# Electron affinity, ionisation energy and minimum direct gap of films that contain arsenic

Listed here are 11 films that contain arsenic with their electron affinity, ionisation energy and minimum direct gap, calculated with RPBE in VASP. Before these calculations, the structures were relaxed with PBE.

```
crystal          crystal structure                     film  electron affinity (eV)  ionisation energy (eV)  minimum direct gap (eV)
AlInAsP(11-20)                P3m1                   10.3 Å                    3.83                    5.14                      1.4
GaIn4As5(100)                 Imm2                    8.6 Å                    3.94                    4.84                      0.9
PbAs2O6(11-20)               P-31m                    7.5 Å                    4.22                    7.16                      2.9
BiAsO4(001)                 I4_1/a                   11.9 Å                    4.73                    7.19                      2.6
In3SbAs2(110)                    –  13 Å, Sb at the surface                    4.11                    4.45                      0.3
AlGaInAs3(010)                Imm2                    4.2 Å                    3.73                    5.14                      1.4
InAs(110)                        –  13 Å, As at the surface                    4.23                    4.79                      0.6
AlIn2SbAs2(100)               Imm2                    6.5 Å                    4.42                    4.78                      0.7
K2PdAs2(100)                  Cmcm                   13.2 Å                    2.23                    2.46                      0.2
GaInSbAs(11-20)                R3m                    4.4 Å                    3.62                    4.96                      1.5
BeGeAs2(11-20)                 R3m                    3.9 Å                    4.28                    5.27                      1.3
```

Where the minimum direct gap is larger, the ionisation energy is usually higher too. For GaInSbAs(11-20) and BeGeAs2(11-20) the order is not as expected. GaInSbAs(11-20) has a larger minimum direct gap (1.5 eV against 1.3 eV) and a lower ionisation energy (4.96 eV against 5.27 eV). Of all entries, PbAs2O6(11-20) has the largest minimum direct gap (2.9 eV). K2PdAs2(100) has the smallest (0.2 eV).